## Crystals with the half-Heusler structure: band gap and shear modulus

Below are the band gap and shear modulus of 7 crystals with the half-Heusler structure. They were calculated, not measured. The method was rSCAN, and the program was GPAW.

| crystal | band gap (eV) | shear modulus (GPa) |
|---|---|---|
| RbKTe | 2.336 | 6 |
| NaLiS | 3.666 | 15 |
| LiZnAs | 1.190 | 47 |
| TiPdGe | 0.751 | 56 |
| LiZnP | 1.592 | 58 |
| TiNiSn | 0.537 | 77 |
| TiNiGe | 0.753 | 95 |

The band gap and the shear modulus tend to move in opposite directions. This holds for most entries. An exception appears with NaLiS and RbKTe. With 3.666 eV, NaLiS has the larger band gap, while RbKTe has 2.336 eV. The shear modulus of NaLiS, 15 GPa, is higher than the 6 GPa of RbKTe. Taken together, the 3 crystals that contain titanium average 0.680 eV in band gap. The remaining crystals average 2.196 eV. No crystal in the table exceeds the band gap of NaLiS, which is 3.666 eV. None falls below that of TiNiSn, which is 0.537 eV.